## Crystals that contain hydrogen: minimum direct gap, Young's modulus and Poisson's ratio

Listed are 8 crystals that contain hydrogen with their minimum direct gap, Young's modulus and Poisson's ratio, all computed at the PBE level in Quantum ESPRESSO.

| crystal | structure | minimum direct gap (eV) | Young's modulus (GPa) | Poisson's ratio |
|---|---|---|---|---|
| KMgH3 | cubic perovskite | 4.53 | 73.1 | 0.154 |
| NaLi3H4 | Pmmm | 3.50 | 70.4 | 0.128 |
| LiHF2 | R-3m | 8.24 | 53.1 | 0.311 |
| LiH | P6_3/mmc | 3.08 | 51.0 | 0.215 |
| Na2HCl | R-3m | 4.06 | 30.4 | 0.268 |
| RbKH2 | P4/mmm | 2.85 | 22.5 | 0.199 |
| KNaH2S2 | Pm | 2.88 | 14.5 | 0.283 |
| AgHF2 | R-3m | 1.69 | 14.3 | 0.435 |

The Young's modulus is highest for KMgH3 and lowest for AgHF2, at 73.1 GPa and 14.3 GPa. Crystals with a higher Young's modulus mostly have a larger minimum direct gap. KMgH3 and LiHF2 run against the tendency. KMgH3 has the higher Young's modulus, 73.1 GPa against 53.1 GPa, yet the smaller minimum direct gap, 4.53 eV against 8.24 eV. Of the crystals, 3 contain lithium. Their mean Young's modulus is 58.2 GPa, against 31.0 GPa for the rest.